**Crystals that contain gold, density of states near the Fermi level, density and mean nearest-neighbour distance from calculation**

Calculations with PBEsol in VASP 6.6.1 give the density of states near the Fermi level, density and mean nearest-neighbour distance of the 7 crystals that contain gold shown in the table. The mean atomic mass follows directly from the composition and is not a result of the calculations.

| crystal | structure | mean atomic mass (u) | DOS within 0.2 eV of the Fermi level (states/eV per atom) | density (g/cm³) | mean nearest-neighbour distance (Å) |
|---|---|---|---|---|---|
| Au4IN | I-4m2 | 154.80 | 0.18 | 13.445 | 2.22 |
| Ag2Au | I4/mmm | 137.57 | 0.26 | 13.556 | 2.81 |
| GaAu2BC2 | P-6m2 | 83.08 | 0.27 | 10.851 | 2.12 |
| In4AgAu3 | R3 | 144.76 | 0.28 | 11.625 | 2.81 |
| Au3Bi | Pmmn | 199.97 | 0.40 | 16.370 | 2.87 |
| YTlAu2 | Heusler | 171.81 | 0.43 | 13.556 | 3.01 |
| Au3Se2 | P-42_1m | 149.77 | 0.71 | 11.407 | 2.58 |

Density and mean nearest-neighbour distance tend to rise together, a higher density mostly going with a larger mean nearest-neighbour distance. The tendency does not hold for Au4IN and In4AgAu3: the density of Au4IN is higher (13.445 g/cm³ against 11.625 g/cm³), while its mean nearest-neighbour distance is smaller (2.22 Å against 2.81 Å). Au3Bi has the highest density in the table, at 16.370 g/cm³, and GaAu2BC2 the lowest, at 10.851 g/cm³. The density of Au4IN (13.445 g/cm³) is close to that of YTlAu2 (13.556 g/cm³), while the mean nearest-neighbour distance is 2.22 Å and 3.01 Å respectively.